For 9 crystals that contain rhenium, the density of states near the Fermi level and degree of spin polarisation near the Fermi level were calculated with PBE in CP2K 2026.2 and collected in the table below. The structures used here had first been relaxed with rev-vdW-DF2. No calculation was needed for the mean atomic mass, which followed from the formula. Whether every crystal in this data set can be made was not shown by these calculations. Some are known only on paper.

```
crystal,DOS within 0.2 eV of the Fermi level (states/eV per atom),degree of spin polarisation (%),mean atomic mass (u)
ReSnS4 (P3m1),0.4,76.91,72.19
ReSnSeS3 (P3m1),0.4,65.11,80.01
ReSnSe4 (P3m1),0.5,56.80,103.47
ReSnSe4 (P-3m1),0.5,53.84,103.47
ZrReSnSe6 (P3m1),0.4,40.51,96.66
ReSnSe4 (P2/m),0.6,24.38,103.47
ReMoSeS3 (P3m1),0.5,22.97,76.22
Re2SeS3 (P3m1),0.8,16.97,91.26
TiReTe4 (P-6m2),0.7,4.04,124.08
```

In most pairs of crystals, the one with the higher degree of spin polarisation near the Fermi level had the lower density of states near the Fermi level. An example that did not follow was ReSnSe4 (P3m1) against ZrReSnSe6. The degree of spin polarisation near the Fermi level was 56.80 % for ReSnSe4 (P3m1) and 40.51 % for ZrReSnSe6, yet the density of states near the Fermi level of ReSnSe4 (P3m1) (0.5 states/eV per atom) was higher than that of ZrReSnSe6 (0.4 states/eV per atom).